Mean nearest-neighbour distance, elastic constant C12 and maximum zone-centre phonon frequency without LO shift of crystals of space group I4mm

The mean nearest-neighbour distance, elastic constant C12 and maximum zone-centre phonon frequency without LO shift of 17 crystals of space group I4mm are given below. Each value is a calculated result. The calculations used PET-MAD-S 1.6 in UPET.

| crystal | mean nearest-neighbour distance (Å) | C12 (GPa) | max. phonon at Γ, no LO shift (cm⁻¹) |
|---|---|---|---|
| HfTaNbN3 | 2.19 | 255.5 | 568.7 |
| HfNbVN3 | 2.11 | 248.8 | 640.8 |
| HfTiNbN3 | 2.15 | 223.5 | 584.3 |
| ZrHfNbN3 | 2.21 | 208.1 | 554.7 |
| TiTaNbC3 | 2.18 | 195.3 | 655.4 |
| Hf2NbC2N | 2.25 | 187.6 | 635.5 |
| ZrHf2C2N | 2.29 | 151.4 | 578.6 |
| Hf2TiC2N | 2.22 | 150.0 | 693.2 |
| TiW2Si5Ge | 2.61 | 127.8 | 423.3 |
| ScIrSi3 | 2.44 | 117.1 | 478.2 |
| WSiGe | 2.62 | 108.0 | 361.2 |
| MoSiGe | 2.60 | 99.3 | 343.4 |
| AlGaInSb3 | 2.74 | 62.4 | 266.9 |
| Zn5Sn7 | 2.74 | 61.5 | 182.3 |
| AlGaInN3 | 2.00 | 45.9 | 698.3 |
| Cd5TeSe2S2 | 2.71 | 42.6 | 261.6 |
| LaIrPb3 | 2.79 | 20.7 | 178.9 |

Of all crystals here, HfTaNbN3 has the highest elastic constant C12. Its value is 255.5 GPa. The lowest elastic constant C12 is that of LaIrPb3, at 20.7 GPa. Crystals with a higher elastic constant C12 mostly have a smaller mean nearest-neighbour distance. This is a tendency, not a strict rule.

An exception: ZrHf2C2N has an elastic constant C12 of 151.4 GPa, above the 45.9 GPa of AlGaInN3. Its mean nearest-neighbour distance, 2.29 Å, is larger than the 2.00 Å of AlGaInN3. The mean elastic constant C12 is 219.8 GPa for the 6 crystals that contain niobium. It is 89.7 GPa for the others.